# Calculated formation energy and density of states near the Fermi level of crystals of two elements

I used Quantum ESPRESSO 7.5 with PBE to calculate the formation energy and density of states near the Fermi level of 16 crystals of two elements. The table collects the results.

```
crystal,formation energy (eV/atom),DOS within 0.2 eV of the Fermi level (states/eV per atom)
InSi (rock salt),0.43,0.506
Ta4B3 (R3m),-0.50,0.498
ZnN2 (I4/mmm),1.04,0.525
Pt2Ge (P-62m),-0.34,0.241
ZnPd (P4/mmm),-0.56,0.224
Al5In2 (R-3m),0.14,0.438
Ge3C (P6_3mc),0.57,0.176
Ta2Si (I4/mcm),-0.56,0.561
Ni3N (P6_322),0.04,0.595
Ga2In3 (I4/mmm),0.02,0.478
VO2 (P4_2/mnm),-2.36,0.513
Li2Pd (R3m),-0.29,0.330
Co2Mo (cubic Laves),0.05,1.528
ZrMn2 (cubic Laves),-0.21,1.082
Cu2Pt (Immm),-0.12,0.424
LiAg2 (P-3m1),-0.13,0.288
```

Of the crystals listed, Co2Mo has the highest density of states near the Fermi level (1.528 states/eV per atom) and Ge3C the lowest density of states near the Fermi level (0.176 states/eV per atom). Knowing the density of states near the Fermi level of a crystal in this table tells little about its formation energy.